Each row is one of 8 point defects in crystals that contain phosphorus, and the columns give the maximum atomic spin moment and maximum gap near the Fermi level. The numbers are calculated, using WC as implemented in GPAW 26.7.0. We took the structures as relaxed with PBEsol and did not relax them again.

```
crystal      crystal structure                                             defect  max. spin moment of an atom (μB)  max. gap near the Fermi level (eV)
Al3Ga3As4P2               P3m1                         Ti-doped, cell of 36 atoms                              0.60                               0.287
Li3PSe2S2                   C2         Li vacancy (site 1 of 2), cell of 31 atoms                              0.16                               1.772
GaAlP2                    P3m1                       Al vacancy, cell of 35 atoms                              0.15                               1.332
SnPS3                        –                                      25% Tl, sheet                              0.14                               1.414
Al4GaP5                     Cm          P vacancy (site 2 of 5), cell of 29 atoms                              0.11                               1.012
AlPO4                      I-4                         Ge-doped, cell of 30 atoms                              0.11                               5.616
Cd2AsPSe6                    –  Cd vacancy (site 2 of 2), sheet, cell of 29 atoms                              0.00                               1.177
Ga2AsP                     R3m   Ga-on-P antisite (site 1 of 2), cell of 32 atoms                              0.00                               0.318
```

In this table there is no clear connection between the maximum atomic spin moment and the maximum gap near the Fermi level. Group the crystals into those that contain aluminium, 4 of them, and the others. The mean maximum atomic spin moment is 0.24 μB for the first group and 0.08 μB for the second.